The surface energy, density of states near the Fermi level, mean nearest-neighbour distance and work function of 10 films with (11-20) faces were computed at the r2SCAN level with the unnamed plane-wave code. The table below collects the results.

```
crystal           crystal structure   film  surface energy (J/m²)  DOS within 0.2 eV of the Fermi level (states/eV per atom)  mean nearest-neighbour distance (Å)  work function (eV)
MoSiC2(11-20)                  P3m1  9.4 Å                   2.03                                                        0.3                               1.8921                4.54
Al4CuPt(11-20)                 R-3m  4.1 Å                   1.47                                                        0.5                               2.4303                4.52
LaTiAl4(11-20)               P6/mmm  8.9 Å                   1.13                                                        0.6                               2.7446                3.99
ThAg2(11-20)                 P6/mmm  9.6 Å                   1.37                                                        1.0                               2.9403                3.75
HfVN2(11-20)                  P-6m2  7.3 Å                   2.21                                                        0.5                               2.0307                3.94
ScInCu(11-20)              P6_3/mmc  9.0 Å                   1.43                                                        0.8                               2.6993                4.34
Ni2SbAs(11-20)                P-6m2  3.8 Å                   0.66                                                        0.5                               2.3466                4.55
HfP(11-20)                 P6_3/mmc  3.6 Å                   1.36                                                        0.4                               2.5191                4.65
Al6Cu3Ir(11-20)                P3m1  4.1 Å                   1.47                                                        0.5                               2.4640                4.71
YNbBe2Si2(11-20)              P-3m1  5.6 Å                   1.81                                                        0.5                               2.4024                4.30
```

The calculated density of states near the Fermi level was highest for ThAg2(11-20) (1.0 states/eV per atom) and lowest for MoSiC2(11-20) (0.3 states/eV per atom). Crystals with a higher density of states near the Fermi level mostly had a larger mean nearest-neighbour distance as well. Against this tendency, the mean nearest-neighbour distance of HfVN2(11-20) (2.0307 Å) was smaller than that of HfP(11-20) (2.5191 Å), even though its density of states near the Fermi level was higher (0.5 states/eV per atom against 0.4 states/eV per atom).